Computed values of mean nearest-neighbour distance and surface energy for films with (001) faces

The table below lists the mean nearest-neighbour distance and surface energy of 16 films with (001) faces, calculated with SevenNet-l3i5 in SevenNet 0.13.0.

```json
[
  {"crystal": "AuSn4(001)", "crystal structure": "Ccce", "film": "6.7 Å", "mean nearest-neighbour distance (Å)": 2.7848, "surface energy (J/m²)": 0.3},
  {"crystal": "HfSi(001)", "crystal structure": "Pnma", "film": "7.8 Å", "mean nearest-neighbour distance (Å)": 2.5526, "surface energy (J/m²)": 2.1},
  {"crystal": "BaNi2As2(001)", "crystal structure": "C2/m", "film": "7.9 Å", "mean nearest-neighbour distance (Å)": 2.4825, "surface energy (J/m²)": 0.7},
  {"crystal": "RuSi(001)", "crystal structure": "P2_13", "film": "9.5 Å", "mean nearest-neighbour distance (Å)": 2.4265, "surface energy (J/m²)": 1.8},
  {"crystal": "NiRuSi2(001)", "crystal structure": "P2_1", "film": "4.6 Å", "mean nearest-neighbour distance (Å)": 2.3656, "surface energy (J/m²)": 1.6},
  {"crystal": "CoIrSi2(001)", "crystal structure": "P2_1", "film": "4.6 Å", "mean nearest-neighbour distance (Å)": 2.3519, "surface energy (J/m²)": 1.2},
  {"crystal": "CoNiSiGe(001)", "crystal structure": "P2_1", "film": "9.1 Å", "mean nearest-neighbour distance (Å)": 2.3349, "surface energy (J/m²)": 0.8},
  {"crystal": "ZrN(001)", "crystal structure": "rock salt", "film": "6.9 Å", "mean nearest-neighbour distance (Å)": 2.2504, "surface energy (J/m²)": 1.2},
  {"crystal": "Sr2CuO4(001)", "crystal structure": "I4/mmm", "film": "6.1 Å", "mean nearest-neighbour distance (Å)": 2.1475, "surface energy (J/m²)": 0.5},
  {"crystal": "Mg4VO5(001)", "crystal structure": "I4/m", "film": "6.4 Å", "mean nearest-neighbour distance (Å)": 2.0945, "surface energy (J/m²)": 0.8},
  {"crystal": "NbNO(001)", "crystal structure": "P2_1/c", "film": "10.2 Å", "mean nearest-neighbour distance (Å)": 1.9504, "surface energy (J/m²)": 1.2},
  {"crystal": "NiB(001)", "crystal structure": "Cmcm", "film": "7.4 Å", "mean nearest-neighbour distance (Å)": 1.9261, "surface energy (J/m²)": 2.0},
  {"crystal": "Ga2O3(001)", "crystal structure": "C2/m", "film": "22.9 Å", "mean nearest-neighbour distance (Å)": 1.8756, "surface energy (J/m²)": 1.0},
  {"crystal": "TiO2(001)", "crystal structure": "Pbcn", "film": "7.3 Å", "mean nearest-neighbour distance (Å)": 1.8497, "surface energy (J/m²)": 1.1},
  {"crystal": "AlGaO3(001)", "crystal structure": "C2/m", "film": "16.7 Å", "mean nearest-neighbour distance (Å)": 1.8089, "surface energy (J/m²)": 1.1},
  {"crystal": "SiGeO4(001)", "crystal structure": "P2_1/c", "film": "9.4 Å", "mean nearest-neighbour distance (Å)": 1.7363, "surface energy (J/m²)": 1.5}
]
```

The mean nearest-neighbour distance and the surface energy do not appear to be related in any clear way here.